**Heat capacity at 300 K, Young's modulus and density of crystals that contain copper**

Values of heat capacity at 300 K, Young's modulus and density for 12 crystals that contain copper follow. They were calculated with PET-OMAD-S in UPET.

| crystal | isobaric heat capacity at 300 K (J/(K·mol of atoms)) | Young's modulus (GPa) | density (g/cm³) |
|---|---|---|---|
| Al3Cu (Cmmm) | 23.98 | 103 | 4.09 |
| Ti4Al3Cu (I4/mmm) | 23.08 | 141 | 4.58 |
| CuPN2 (I-42d) | 16.54 | 253 | 5.38 |
| GaInCu2Se4 (I-4) | 23.92 | 62 | 5.72 |
| YScCu2 (Heusler) | 24.57 | 79 | 5.90 |
| GaCuTe2 (I-42d) | 24.16 | 59 | 5.99 |
| Sc2CuRu (P4/mmm) | 23.86 | 134 | 6.55 |
| CuSe2 (Pa-3) | 24.41 | 63 | 6.68 |
| MgCuPdSn (F-43m) | 25.32 | 75 | 8.11 |
| NiCuSb2 (P-3m1) | 24.61 | 106 | 8.48 |
| ZrInCu2 (Heusler) | 24.62 | 124 | 8.67 |
| TaCu2Ir (P4/mmm) | 25.40 | 192 | 15.16 |

Across the table, heat capacity at 300 K and Young's modulus vary without a clear relation. For MgCuPdSn the heat capacity at 300 K is 25.32 J/(K·mol of atoms) and the Young's modulus 75 GPa, for TaCu2Ir they are 25.40 J/(K·mol of atoms) and 192 GPa. Similar heat capacity at 300 K, clearly different Young's modulus.